Maximum atomic spin moment and gap between filled and empty levels of point defects in crystals that contain nitrogen

I calculated the maximum atomic spin moment and gap between filled and empty levels of 9 point defects in crystals that contain nitrogen with PBE in CP2K, and the table below lists the results. The crystal structures were relaxed beforehand with PBEsol, not with the method used here.

\begin{tabular}{lrrrr}
\hline
crystal & crystal structure & defect & max. spin moment of an atom (μB) & gap between filled and empty levels (eV) \\
\hline
Si3N4 & I-43d & C-doped, cell of 28 atoms & 0.70 & 1.095 \\
BN & Cmc2\_1 & B vacancy, −3\% biaxial strain in the (10-10) plane, cell of 31 atoms & 0.67 & 0.078 \\
Ga2InN3 & Cm & Ga vacancy (site 1 of 4), cell of 23 atoms & 0.84 & 0.062 \\
SiGe5N8 & Cc & Ge vacancy (site 5 of 5), cell of 27 atoms & 1.03 & 0.041 \\
Si3Ge3N8 & Pm & Si vacancy (site 1 of 3), cell of 27 atoms & 1.04 & 0.000 \\
Si2GeN4 & I-42d & Ge vacancy, cell of 27 atoms & 0.70 & 0.000 \\
AlBN2 & P3m1 & N vacancy (next to 1 Al and 3 B), cell of 35 atoms & 0.26 & 0.000 \\
MgGeN2 & P3m1 & In-doped, +2\% biaxial strain in the (0001) plane, cell of 36 atoms & 0.40 & 0.000 \\
Li3N & P6/mmm & Ni-doped, cell of 32 atoms & 0.78 & 0.000 \\
\hline
\end{tabular}

I see no clear relation between the maximum atomic spin moment and the gap between filled and empty levels in this table. The largest maximum atomic spin moment here belongs to the Si vacancy in Si3Ge3N8, at 1.04 μB. At the other end is the N vacancy in AlBN2, with 0.26 μB.